The values in the following table are the degrees of spin polarisation near the Fermi level of 9 crystals that contain vanadium. I obtained them from PBE calculations carried out in VASP 6.6.1. Before these calculations I relaxed the crystal structures with a different method, PBEsol. I did not calculate the mean atomic mass: it follows from the formula alone. Not all of these crystals need be possible to make, and calculations of this kind cannot settle the question. Some exist only on paper.

<table>
<tr><th>crystal</th><th>structure</th><th>mean atomic mass (u)</th><th>degree of spin polarisation (%)</th></tr>
<tr><td>VPb2BiO6</td><td>P4/mmm</td><td>77</td><td>55.0</td></tr>
<tr><td>VPb2SbO6</td><td>P4/mmm</td><td>68</td><td>82.2</td></tr>
<tr><td>TiV3O6</td><td>R3</td><td>30</td><td>33.1</td></tr>
<tr><td>Ca2TiVO6</td><td>P4/mmm</td><td>27</td><td>44.3</td></tr>
<tr><td>Rb2VAsP</td><td>Immm</td><td>66</td><td>24.4</td></tr>
<tr><td>Ba2VSbO6</td><td>Pm</td><td>54</td><td>75.0</td></tr>
<tr><td>Ba2VBiO6</td><td>Pm</td><td>63</td><td>74.9</td></tr>
<tr><td>VPb2AsO6</td><td>P4/mmm</td><td>64</td><td>65.9</td></tr>
<tr><td>Ca2HfVO6</td><td>P4/mmm</td><td>41</td><td>83.5</td></tr>
</table>

Of the crystals listed, Ca2HfVO6 has the highest degree of spin polarisation near the Fermi level, 83.5 %, and Rb2VAsP the lowest, 24.4 %. The mean atomic mass does not follow the degree of spin polarisation near the Fermi level in any clear way here.